The table below gives the mean nearest-neighbour distance and density of 7 crystals of space group C2/c, calculated with rigid-ion Morse in LAMMPS. Unlike the other values, the mean atomic mass is fixed by the formula and was not calculated.

```
crystal    mean nearest-neighbour distance (Å)  density (g/cm³)  mean atomic mass (u)
TiO2                                    1.7717              2.8                  26.6
Mg3ZnO4                                 2.1019              4.5                  25.3
Li2ZrO3                                 2.0752              4.2                  25.5
TiSi2O6                                 1.6313              3.2                  22.2
CaZnSi2O6                               1.7082              3.8                  25.8
MgZnSi2O6                               1.6767              3.6                  24.2
Ba2ZnO3                                 2.2017              6.2                  64.7
```

Crystals with a higher density tend to have a larger mean nearest-neighbour distance as well. Compare MgZnSi2O6 with TiO2: the density is 3.6 g/cm³ for MgZnSi2O6 and 2.8 g/cm³ for TiO2, so higher for MgZnSi2O6, whereas the mean nearest-neighbour distance of MgZnSi2O6, 1.6767 Å, is smaller than that of TiO2, 1.7717 Å. Of the crystals listed, Ba2ZnO3 has the largest mean nearest-neighbour distance (2.2017 Å) and TiSi2O6 the smallest mean nearest-neighbour distance (1.6313 Å).